In this exercise we work with 7 films that contain aluminium, whose surface energy, electron affinity and band gap were computed at the LDA level in the unnamed plane-wave code.

```
crystal           crystal structure   film  surface energy (J/m²)  electron affinity (eV)  band gap (eV)
Al4C3(11-20)                   R-3m  8.3 Å                   2.10                    4.02           0.95
AlAgTe2(110)                  I-42d  6.6 Å                   0.39                    4.99           0.60
GaAlP2(11-20)                  P3m1  5.7 Å                   1.01                    4.81           1.08
Al2InBSb4(11-20)                R3m  8.4 Å                   0.48                    4.32           0.56
AlN(110)                zinc blende  4.6 Å                   2.70                    3.76           1.64
AlAs(10-10)                wurtzite  6.9 Å                   0.78                    4.06           1.52
AlGaBiAs(11-20)                 R3m  8.4 Å                   0.51                    4.11           0.64
```

Next, set surface energy against band gap. On the whole, the crystals with a higher surface energy are those with a larger band gap. Against the tendency, Al4C3(11-20) combines a higher surface energy than AlAs(10-10) (2.10 J/m² against 0.78 J/m²) with a band gap that is smaller (0.95 eV against 1.52 eV).